Numerical results for crystals that contain chlorine: volume per atom, minimum direct gap and density

For 13 crystals that contain chlorine, the volume per atom, minimum direct gap and density were calculated with rSCAN, using VASP, and are listed below. The column of mean atomic mass is derived from the formula alone.

\begin{tabular}{lrrrrr}
\hline
crystal & structure & volume per atom (Å³) & mean atomic mass (u) & minimum direct gap (eV) & density (g/cm³) \\
\hline
Ba2SbCl & R-3m & 40.142 & 107.97 & 1.211 & 4.5 \\
Ba2AsCl & R-3m & 36.662 & 96.26 & 1.362 & 4.4 \\
PbCl2 & fluorite & 28.084 & 92.70 & 4.451 & 5.5 \\
Ba2PCl & R-3m & 35.394 & 85.27 & 1.420 & 4.0 \\
CsCl & rock salt & 42.802 & 84.18 & 5.450 & 3.3 \\
Ba2NCl & R-3m & 27.647 & 81.03 & 1.241 & 4.9 \\
AgCl & rock salt & 21.171 & 71.66 & 3.557 & 5.6 \\
NaTlCl3 & Fm-3m & 33.657 & 66.74 & 1.682 & 3.3 \\
K2PtCl6 & P4/mnc & 25.849 & 54.00 & 2.039 & 3.5 \\
KCl & CsCl type & 26.562 & 37.27 & 6.002 & 2.3 \\
CaCl2 & fluorite & 24.898 & 36.99 & 5.340 & 2.5 \\
KClO3 & P2\_1/m & 16.661 & 24.51 & 6.042 & 2.4 \\
Li5NCl2 & R-3m & 13.464 & 14.95 & 2.627 & 1.8 \\
\hline
\end{tabular}

Ordering the crystals by volume per atom shows that the mean atomic mass is generally higher where the volume per atom is larger. KCl and AgCl depart from this tendency. The volume per atom of KCl is larger (26.562 Å³ against 21.171 Å³), but its mean atomic mass is lower (37.27 u against 71.66 u). Averaged over the 4 crystals that contain barium, the volume per atom is 34.961 Å³. For the remaining crystals it is 25.905 Å³.